I run SevenNet-0 calculations in SevenNet 0.13.0 for 9 aluminium vacancies in crystals that contain nitrogen, and the table shows the resulting defect formation energy, maximum shift of a host atom and outward shift of the neighbours.

| crystal | crystal structure | defect | defect formation energy (eV) | max. shift of a host atom (Å) | mean outward shift of neighbours (Å) |
|---|---|---|---|---|---|
| Y2ScAlN4 | P2/m | Al vacancy, cell of 31 atoms | 5.91 | 0.23 | 0.23 |
| ScAlN2 | Pmmm | Al vacancy, +1.6% biaxial strain in the (100) plane, cell of 63 atoms | 2.99 | 0.31 | 0.24 |
| Al2InN3 | Cm | Al vacancy (site 2 of 4), cell of 35 atoms | 9.12 | 0.21 | 0.20 |
| TaAlN2O | Cc | Al vacancy, cell of 39 atoms | 9.47 | 0.23 | 0.14 |
| AlN | wurtzite | Al vacancy, cell of 35 atoms | 9.44 | 0.32 | 0.16 |
| Al5GaN6 | P3m1 | Al vacancy (site 1 of 5), cell of 47 atoms | 8.56 | 0.33 | 0.32 |
| Al2PN | R3m | Al vacancy (4-fold site), −1.5% biaxial strain in the (0001) plane, cell of 27 atoms | 1.42 | 0.41 | 0.27 |
| InAlN2 | P3m1 | Al vacancy (site 1 of 3), cell of 35 atoms | 7.57 | 0.53 | 0.48 |
| Al3Ga2InN6 | P3m1 | Al vacancy (site 3 of 3), cell of 35 atoms | 8.51 | 0.41 | 0.33 |

On the whole, the maximum shift of a host atom rises with the outward shift of the neighbours: where the outward shift of the neighbours is larger, the maximum shift of a host atom tends to be larger too. Against this tendency, the Al vacancy in Y2ScAlN4 has a larger outward shift of the neighbours than the Al vacancy in AlN (0.23 Å against 0.16 Å) and yet a smaller maximum shift of a host atom (0.23 Å against 0.32 Å). Of all the crystals here, the Al vacancy in InAlN2 comes out with the largest outward shift of the neighbours (0.48 Å), while the Al vacancy in TaAlN2O has the smallest (0.14 Å). The crystals that contain indium (3 of them) have a mean outward shift of the neighbours of 0.34 Å, the others one of 0.23 Å.